Energy above the bulk and mean nearest-neighbour distance for a set of sheets that contain lead

Listed below are the calculated energy above the bulk and mean nearest-neighbour distance of 8 sheets that contain lead. The calculations were done with rev-vdW-DF2 in VASP.

\begin{tabular}{lrrr}
\hline
crystal & form & energy above the bulk (J/m²) & mean nearest-neighbour distance (Å) \\
\hline
PbSeO3 & 2 layers & 0.8 & 1.8604 \\
PbIBr & 3 layers & 0.2 & 3.1235 \\
Sn2PbO3 & single layer & 0.4 & 2.2237 \\
CdPbO2 & 4 layers & 0.4 & 2.2598 \\
PbBr2 & 2 layers & 0.2 & 3.0521 \\
HgPbSe2 & 2 layers & 0.3 & 2.7312 \\
SiSnPbC & single layer & 0.3 & 2.2074 \\
SiPbSbAs & single layer & 0.2 & 2.5320 \\
\hline
\end{tabular}

The mean nearest-neighbour distance is largest for PbIBr (3.1235 Å) and smallest for PbSeO3 (1.8604 Å). In most cases, a larger mean nearest-neighbour distance goes together with a lower energy above the bulk. A comparison of CdPbO2 with SiSnPbC runs against this tendency: CdPbO2 has a larger mean nearest-neighbour distance (2.2598 Å against 2.2074 Å), and yet its energy above the bulk, 0.4 J/m², is higher than the 0.3 J/m² of SiSnPbC.